Crystals that contain silicon, volume per atom and density

I calculated the volume per atom and density of 10 crystals that contain silicon with MACE-MPA-0 in MACE 0.3.16, and the table below lists the results. I did not calculate the mean atomic mass. It comes from the chemical formula alone.

```
crystal              mean atomic mass (u)  volume per atom (Å³)  density (g/cm³)
SmMn2Si2 (I4/mmm)                   63.28                 16.30             6.45
Si2SnC (R3m)                        46.72                 18.37             4.22
ZrSi5N8 (Pm)                        24.55                 11.61             3.51
Ti5Si3 (P6_3/mcm)                   40.45                 15.49             4.33
NbCoNiSi2 (I-4m2)                   53.34                 12.67             6.99
Al4Si2GeSnO14 (Cm)                  26.34                 11.15             3.92
Mg2SiSnN4 (I-42m)                   31.43                 12.43             4.20
Al4Ga4Si3GeO20 (P1)                 26.99                 11.81             3.79
NiIr2SiGe2 (P3m1)                  102.75                 14.82            11.51
Hf2ZnSi (P4/mmm)                   112.61                 17.59            10.63
```

I see the volume per atom and the mean atomic mass rising together in most cases: a crystal with a larger volume per atom usually has a higher mean atomic mass. Si2SnC does not fit this: its volume per atom is larger than that of NiIr2SiGe2 (18.37 Å³ against 14.82 Å³), yet its mean atomic mass is lower (46.72 u against 102.75 u). For the 3 entries that contain germanium, the mean volume per atom comes to 12.59 Å³, compared with 14.92 Å³ for all others.